## Density of states near the Fermi level, Fermi velocity and volume per atom of crystals that contain lead

This table gives density of states near the Fermi level, Fermi velocity and volume per atom for 7 crystals that contain lead. Calculations done in GPAW at the LDA level.

| crystal | structure | DOS within 0.2 eV of the Fermi level (states/eV per atom) | mean Fermi velocity (×10⁵ m/s) | volume per atom (Å³) |
|---|---|---|---|---|
| Pd3Pb | Cu3Au type | 0.3 | 2.25 | 16.0 |
| RhPb | CsCl type | 1.1 | 3.63 | 17.9 |
| GePb | R-3m | 0.5 | 9.21 | 26.0 |
| RhPb | R-3m | 0.5 | 6.48 | 18.7 |
| LiPb | P4/mmm | 0.3 | 13.55 | 20.8 |
| NaPb | P4/mmm | 0.4 | 10.98 | 26.0 |
| Pt3Pb | Cu3Au type | 0.3 | 3.12 | 16.4 |

Crystals with a larger volume per atom mostly have a higher Fermi velocity too. Not without exceptions. Compare GePb and LiPb. GePb has the larger volume per atom, 26.0 Å³ against 20.8 Å³. But its Fermi velocity is lower, 9.21 ×10⁵ m/s against 13.55 ×10⁵ m/s.